# Computed degree of spin polarisation near the Fermi level, density of states near the Fermi level and net spin moment per atom in crystals that contain aluminium

The table below lists the degree of spin polarisation near the Fermi level, density of states near the Fermi level and net spin moment per atom of 6 crystals that contain aluminium, all calculated with revTPSS in VASP 6.6.1. The geometries were taken from an earlier relaxation with PBE.

| crystal | structure | degree of spin polarisation (%) | DOS within 0.2 eV of the Fermi level (states/eV per atom) | net moment per atom (μB) |
|---|---|---|---|---|
| Al2CoPt | P4/mmm | 31 | 0.311 | 0.20 |
| Al2CoNi | P4/mmm | 29 | 0.406 | 0.15 |
| TiNbAl2Co4 | P4/mmm | 100 | 0.410 | 0.38 |
| AlFe2Co | P4/mmm | 73 | 0.744 | 1.51 |
| AlCoNi | P3m1 | 59 | 1.000 | 0.51 |
| AlCo2Cu | P4/mmm | 70 | 1.167 | 0.34 |

Crystals with a larger net spin moment per atom tend to have a higher degree of spin polarisation near the Fermi level as well. Among the departures from this tendency is AlFe2Co. Its net spin moment per atom of 1.51 μB exceeds the 0.38 μB of TiNbAl2Co4, whereas its degree of spin polarisation near the Fermi level (73 %) is lower than the 100 % found for TiNbAl2Co4. Among these crystals, TiNbAl2Co4 has the highest degree of spin polarisation near the Fermi level, at 100 %, while Al2CoNi has the lowest, at 29 %.